For 7 films that contain cadmium, the table gives the mean nearest-neighbour distance and surface energy. These are calculated values, obtained with SevenNet-l3i5 in SevenNet.

<table>
<tr><th>crystal</th><th>crystal structure</th><th>film</th><th>mean nearest-neighbour distance (Å)</th><th>surface energy (J/m²)</th></tr>
<tr><td>MgZn2CdO4(010)</td><td>Amm2</td><td>7.9 Å</td><td>1.947</td><td>2.095</td></tr>
<tr><td>CdO(001)</td><td>rock salt</td><td>14.1 Å</td><td>2.373</td><td>0.521</td></tr>
<tr><td>Zn2Cd2Te3Se(11-20)</td><td>R3m</td><td>4.4 Å</td><td>2.610</td><td>0.158</td></tr>
<tr><td>MgZn2Cd2Te5(010)</td><td>Imm2</td><td>4.5 Å</td><td>2.677</td><td>0.167</td></tr>
<tr><td>MgZn2CdTe4(010)</td><td>Cm</td><td>9.0 Å</td><td>2.678</td><td>0.208</td></tr>
<tr><td>Mg2Cd3Te4Se(010)</td><td>Cm</td><td>4.6 Å</td><td>2.685</td><td>0.202</td></tr>
<tr><td>Zn2CdHg3Te6(010)</td><td>Cm</td><td>20.1 Å</td><td>2.744</td><td>0.093</td></tr>
</table>

- The highest surface energy in the table belongs to MgZn2CdO4(010), at 2.095 J/m². At the other end, Zn2CdHg3Te6(010) has the lowest surface energy, at 0.093 J/m².
- By and large, the surface energy and the mean nearest-neighbour distance move in opposite directions here: where the surface energy is higher, the mean nearest-neighbour distance is usually smaller.
- Compare MgZn2CdTe4(010) with Zn2Cd2Te3Se(11-20). The surface energy is 0.208 J/m² for MgZn2CdTe4(010) and 0.158 J/m² for Zn2Cd2Te3Se(11-20), so MgZn2CdTe4(010) has the higher surface energy. Even so, its mean nearest-neighbour distance is larger: 2.678 Å against 2.610 Å.